# Computed net spin moment per atom and density of states near the Fermi level across films with (100) faces

This table brings together the net spin moment per atom and density of states near the Fermi level of 6 films with (100) faces. The numbers come from calculations with PBE in CP2K. All calculations start from structures relaxed earlier with PBEsol.

| crystal | crystal structure | film | net moment per atom (μB) | DOS within 0.2 eV of the Fermi level (states/eV per atom) |
|---|---|---|---|---|
| BaNbMnAs2(100) | I-4m2 | 6.0 Å | 0.508 | 0.81 |
| CaMnSi(100) | P4/nmm | 9.7 Å | 0.739 | 0.73 |
| MnGaNi2(100) | – | 8 Å, Mn at the surface | 1.080 | 0.71 |
| VO2(100) | – | 9 Å, O at the surface | 0.333 | 0.37 |
| MnFeNi3(100) | – | 7 Å, Mn at the surface | 1.724 | 0.86 |
| TiRuO4(100) | Cmmm | 6.5 Å | 0.000 | 0.68 |

The highest density of states near the Fermi level belongs to MnFeNi3(100) and the lowest density of states near the Fermi level to VO2(100), with 0.86 states/eV per atom and 0.37 states/eV per atom respectively. Sorting the table by density of states near the Fermi level shows that the net spin moment per atom mostly increases along with it, in the sense that a higher density of states near the Fermi level tends to go with a larger net spin moment per atom. Compare BaNbMnAs2(100) with MnGaNi2(100): the density of states near the Fermi level is higher for BaNbMnAs2(100) (0.81 states/eV per atom against 0.71 states/eV per atom), while the net spin moment per atom is smaller (0.508 μB against 1.080 μB).